A table of effective electron mass, formation energy and effective hole mass for crystals of three elements

Using VASP 6.6.1 with r2SCAN, we calculated the effective electron mass, formation energy and effective hole mass of 18 crystals of three elements. The results are tabulated here. Mean atomic mass is derived from composition, not from the calculations.

```
crystal            mean atomic mass (u)  electron mass (mₑ)  formation energy (eV/atom)  hole mass (mₑ)
MnCdTe2 (Cm)                        106               0.183                     −0.5770            0.35
Cs3AgGe4 (Pmmn)                     100               0.633                     −0.2744            0.40
CdHgS2 (P-4m2)                       94               0.074                     −0.4915            0.19
ZnCd7Se8 (P3m1)                      93               0.100                     −0.7509            0.28
BiPSe4 (Cmcm)                        93               0.719                     −0.1307            0.90
TaBiO4 (P-4m2)                       76               0.866                     −2.1603            0.83
RbAuCl4 (P2_1/c)                     71               1.111                     −1.1246            2.91
Hf3Ge3N8 (C2)                        62               0.695                     −0.9351            0.97
RbLi2Sb (Heusler)                    55               0.439                     −0.5513            0.27
GaCuS2 (P6_3/mmc)                    49               0.296                     −0.4836            0.64
NaSrP (P4/nmm)                       47               0.166                     −0.7825            0.34
BaTiO3 (I4/m)                        47               3.796                     −3.2900            2.24
Zr2GeO6 (P-3m1)                      39               1.342                     −2.8332            1.10
HfTi3O8 (P-42m)                      38               2.271                     −3.4035            1.57
B4As3P (P-43m)                       37               0.297                     −0.1931            0.24
AlGa2N3 (C2/m)                       35               0.248                     −0.6189            0.66
Si3SnO8 (C2/m)                       28               0.392                     −2.5616            1.33
GaB3N4 (P-43m)                       20               0.485                     −0.8403            0.64
```

The largest effective hole mass in the table belongs to RbAuCl4 (2.91 mₑ), the smallest to CdHgS2 (0.19 mₑ). The data show a tendency for effective hole mass to be larger where effective electron mass is larger. This does not hold for TaBiO4 and Si3SnO8: TaBiO4 has the larger effective electron mass (0.866 mₑ against 0.392 mₑ), but its effective hole mass is smaller (0.83 mₑ against 1.33 mₑ). Among the 5 crystals that contain oxygen, the mean effective hole mass is 1.41 mₑ. For all others it is 0.68 mₑ.